Using MACE-MPA-0 as implemented in MACE 0.3.16, we computed the Young's modulus, elastic constant C44 and elastic constant C11 of 10 crystals that contain oxygen, and the table shows them side by side.

```
crystal             Young's modulus (GPa)  C44 (GPa)  C11 (GPa)
MgHfAl2O6 (P-3m1)                   166.0      102.9        255
Lu2SeO2 (P-3m1)                     168.4       70.8        208
ZnCd4O5 (I4/mmm)                    119.4       45.2        186
ScAlCu2O4 (P-3m1)                   132.3       25.6        196
MgSc2Si2O8 (P-3c1)                   75.7       24.1        135
LiScO2 (P4_12_12)                    47.5       21.6         65
Ga2Cd3O6 (R3m)                       56.9       17.9        138
Gd2YO2 (I4/mmm)                      70.3       17.7        106
ZnCd2HgO4 (P3m1)                     49.2       12.8        108
HfTi2Pb3O9 (P4mm)                    59.8        6.0        181
```

No other crystal in the table reaches the elastic constant C44 of MgHfAl2O6, 102.9 GPa, and none falls below that of HfTi2Pb3O9, 6.0 GPa. A higher Young's modulus generally goes with a higher elastic constant C44 here, although individual crystals may not follow it. HfTi2Pb3O9 and LiScO2 do not fit the pattern. The Young's modulus of HfTi2Pb3O9, 59.8 GPa, is higher than that of LiScO2, 47.5 GPa, but its elastic constant C44 is lower: 6.0 GPa versus 21.6 GPa.